Calculations with LDA in GPAW 26.7.0 were performed for 9 point defects in crystals that contain iron, and the resulting maximum atomic spin moment and density of states near the Fermi level are collected in the table below. The crystal structures had been relaxed with r2SCAN before these calculations.

\begin{tabular}{lrrrr}
\hline
crystal & crystal structure & defect & max. spin moment of an atom (μB) & DOS within 0.4 eV of the Fermi level (states/eV per atom) \\
\hline
MnFeCo3Ni3 & P4mm & 16.7\% Pd & 2.703 & 1.34 \\
GaFe3 & Fm-3m & Zn-doped, cell of 32 atoms & 2.348 & 1.07 \\
TiFe2Sn & Heusler & Sn vacancy, cell of 31 atoms & 1.623 & 1.06 \\
ZrFe2 & cubic Laves & Zr vacancy, cell of 23 atoms & 1.869 & 1.06 \\
Al3Fe5 & Im-3m & Fe vacancy (next to 8 Fe), cell of 31 atoms & 2.287 & 1.04 \\
Fe3Ge & Fm-3m & Si-doped, cell of 32 atoms & 2.496 & 0.97 \\
Fe & bcc & Ta-doped, cell of 32 atoms & 2.348 & 0.96 \\
Al3Fe2 & I4/mmm & Al-on-Fe antisite, cell of 25 atoms & 0.000 & 0.62 \\
NbFeF6 & Fm-3m & Fe vacancy, cell of 31 atoms & 3.529 & 0.45 \\
\hline
\end{tabular}

No consistent connection is found between the maximum atomic spin moment and the density of states near the Fermi level of the crystals listed. Of the crystals listed, the Fe vacancy in NbFeF6 has the largest maximum atomic spin moment, at 3.529 μB, and the Al-on-Fe antisite in Al3Fe2 the smallest, at 0.000 μB.